# Band gaps for crystals that contain strontium

We calculated the band gaps of 17 crystals that contain strontium with HSE06@PBE, using GPAW 26.7.0. The values are collected below. All calculations start from structures relaxed with PBE. The mean atomic mass is not a calculated result. It follows from the formula.

```
crystal            structure  mean atomic mass (u)  band gap (eV)
SrZrO3      cubic perovskite                  45.4          5.173
BaSr2P2O8               R-3m                  38.7          7.060
SrAgSeCl              P4/nmm                  77.5          1.970
CsSrI2Cl              P4/mmm                 102.0          4.760
SrLa4PbO8               Amm2                  69.9          4.342
BaSrZr2O6               Amm2                  50.3          5.070
SrCN2                   R-3m                  31.9          4.311
Ba3SrBr4O2                Cm                  85.1          4.681
SrCaSn2O6              Fm-3m                  46.1          2.860
BaSr3I4O2                 Cm                  94.0          4.415
SrCaBrCl3                R3m                  52.3          6.045
SrLaTlWO6              F-43m                  71.1          3.565
SrCaHf2O6             P4/mmm                  58.1          5.524
SrNbAsO6                P312                  39.0          4.070
SrAgOF                P4/nmm                  57.6          1.538
Sr2SO                   R-3m                  55.8          3.644
SrGeO3                   R32                  41.6          2.784
```

In this set, the mean atomic mass does not follow the band gap in any clear way. Among the 4 crystals that contain barium, the band gap averages 5.306 eV. The other crystals average 3.891 eV. BaSr2P2O8 has the largest band gap, at 7.060 eV. SrAgOF has the smallest, at 1.538 eV.